Computed transverse speed of sound and maximum zone-centre phonon frequency without LO shift of crystals that contain nitrogen

Using SevenNet at the SevenNet-l3i5 level, we obtain the transverse speed of sound and maximum zone-centre phonon frequency without LO shift of 10 crystals that contain nitrogen, listed in the table.

```
crystal           transverse speed of sound (km/s)  max. phonon at Γ, no LO shift (cm⁻¹)
ZrHf4CN4 (R3m)                               3.276                                 601.8
Hf4CrCN4 (R3m)                               2.417                                 565.8
Ta4CN3 (Pm-3m)                               2.306                                 540.6
HfTi4N5 (R-3m)                               4.305                                 562.5
HfTi4CrN6 (P3m1)                             3.461                                 631.9
Hf3Ti5N8 (P-4m2)                             3.861                                 575.8
ZrN (rock salt)                              4.123                                 452.3
TiMo3CN3 (P3m1)                              3.696                                 531.6
TaNb2CN2 (I4mm)                              3.260                                 570.4
VW4N5 (I4/m)                                 1.868                                 541.6
```

The largest value of the transverse speed of sound belongs to HfTi4N5 (4.305 km/s) and the smallest to VW4N5 (1.868 km/s). The maximum zone-centre phonon frequency without LO shift does not follow the transverse speed of sound in any clear way across these crystals. For the 4 crystals that contain titanium, the mean transverse speed of sound is 3.831 km/s, compared with 2.875 km/s for the rest.